**Calculated Poisson's ratio and elastic constant C12 of crystals that contain tungsten**

The values below are Poisson's ratio and elastic constant C12 of 8 crystals that contain tungsten, computed with PBE+D3(BJ) as implemented in GPAW. Values of mean atomic mass follow from each formula and are not outputs of the calculations.

| crystal | structure | Poisson's ratio | C12 (GPa) | mean atomic mass (u) |
|---|---|---|---|---|
| Au2WS4 | P-42m | 0.273 | 16.5 | 100.86 |
| WSe2 | P6_3/mmc | 0.191 | 37.3 | 113.93 |
| WSeS | P6_3mc | 0.193 | 43.9 | 98.29 |
| NbWSe2S2 | P3m1 | 0.237 | 49.9 | 83.13 |
| WS2 | P6_3/mmc | 0.200 | 53.4 | 82.65 |
| WMoTe2S2 | P-6m2 | 0.207 | 54.5 | 99.85 |
| WMo3S8 | P-6m2 | 0.205 | 54.7 | 60.68 |
| WS2 | R3m | 0.202 | 55.1 | 82.65 |

The elastic constant C12 generally runs against the mean atomic mass: a higher mean atomic mass mostly comes with a lower elastic constant C12. WMoTe2S2 has a higher mean atomic mass than NbWSe2S2 (99.85 u against 83.13 u), yet its elastic constant C12 is higher: 54.5 GPa against 49.9 GPa. The elastic constant C12 ranges from 16.5 GPa for Au2WS4 to 55.1 GPa for WS2 (R3m). Almost the same mean atomic mass (100.86 u for Au2WS4, 99.85 u for WMoTe2S2) goes with a clearly different elastic constant C12 (16.5 GPa against 54.5 GPa).